### Change in volume per atom, substitution energy and distance to the site's neighbours for a set of lead-doped crystals that contain carbon

Values of change in volume per atom, substitution energy and distance to the site's neighbours for 10 lead-doped crystals that contain carbon are given below. They were calculated with UPET 0.3.1 at the PET-OMat-S level.

| crystal | crystal structure | defect | change in volume (%) | substitution energy (eV) | mean distance to neighbours (Å) |
|---|---|---|---|---|---|
| NaIn2TlC2 | P-6m2 | Pb-doped, cell of 24 atoms | -0.540 | 0.25 | 3.63 |
| Zr4CdSnC2 | P-6m2 | Pb-doped, cell of 32 atoms | 0.437 | 0.53 | 3.26 |
| Si3GeSnC3 | P3m1 | Pb-doped, cell of 32 atoms | 1.215 | 1.24 | 2.78 |
| ZrNbC2 | P4/mmm | Pb-doped, cell of 32 atoms | 1.420 | 8.08 | 2.38 |
| ZrHfCN | R3m | Pb-doped, cell of 28 atoms | 3.051 | 7.28 | 2.52 |
| TaNb2C3 | P-3m1 | Pb-doped, cell of 24 atoms | 3.202 | 7.57 | 2.37 |
| Hf2Ta3NbC6 | P2/m | Pb-doped, cell of 24 atoms | 3.350 | 7.59 | 2.39 |
| Ti5C2N3 | C2/m | Pb-doped, cell of 30 atoms | 3.417 | 9.15 | 2.28 |
| Zr2HfCN2 | P3m1 | Pb-doped, cell of 24 atoms | 3.594 | 6.45 | 2.50 |
| Hf2Nb2CN3 | Pm | Pb-doped, cell of 32 atoms | 3.628 | 6.07 | 2.48 |

Crystals with a higher substitution energy mostly have a smaller distance to the site's neighbours. An exception: Pb-doped ZrHfCN has a higher substitution energy than Pb-doped Hf2Nb2CN3 (7.28 eV against 6.07 eV), yet its distance to the site's neighbours of 2.52 Å is larger than the 2.48 Å of Pb-doped Hf2Nb2CN3. Each defect is neutral. Its energy assumes that atoms are exchanged with the pure elements.